**Elastic constant C12, elastic constant C33 and Young's modulus in a set of crystals of three elements**

Listed below are 11 crystals of three elements together with their elastic constant C12, elastic constant C33 and Young's modulus, as obtained from calculations with SevenNet-0 in SevenNet.

| crystal | C12 (GPa) | C33 (GPa) | Young's modulus (GPa) |
|---|---|---|---|
| Hf6TiC7 (R-3m) | 145.3 | 399.5 | 370.33 |
| Cd2TeSe (P4/mmm) | 40.6 | 83.9 | 52.18 |
| Ta6CN2 (P312) | 221.6 | 388.5 | 217.80 |
| Cd3PbSe4 (R3m) | 31.6 | 62.9 | 24.52 |
| Mg6GaSn (P4/mmm) | 32.4 | 53.2 | 21.25 |
| MgFeGe (P-62m) | 52.4 | 125.4 | 90.02 |
| LiNi6P4 (P-6m2) | 157.1 | 199.4 | 100.04 |
| Sr4As2O (I4/mmm) | 24.0 | 73.5 | 49.29 |
| WSiGe (I4mm) | 147.0 | 360.3 | 150.00 |
| TaRhIr2 (P4/mmm) | 270.9 | 409.7 | 175.04 |
| CeLuSn6 (P4/mmm) | 52.6 | 64.5 | 22.70 |

Crystals with a higher Young's modulus tend to have a higher elastic constant C33 as well, although the relation is not strict. The trend does not hold for all pairs. The Young's modulus of Hf6TiC7 is higher than that of TaRhIr2 (370.33 GPa against 175.04 GPa), but its elastic constant C33 is lower (399.5 GPa against 409.7 GPa). Among the entries, Hf6TiC7 has the highest Young's modulus, at 370.33 GPa, and Mg6GaSn has the lowest Young's modulus, at 21.25 GPa.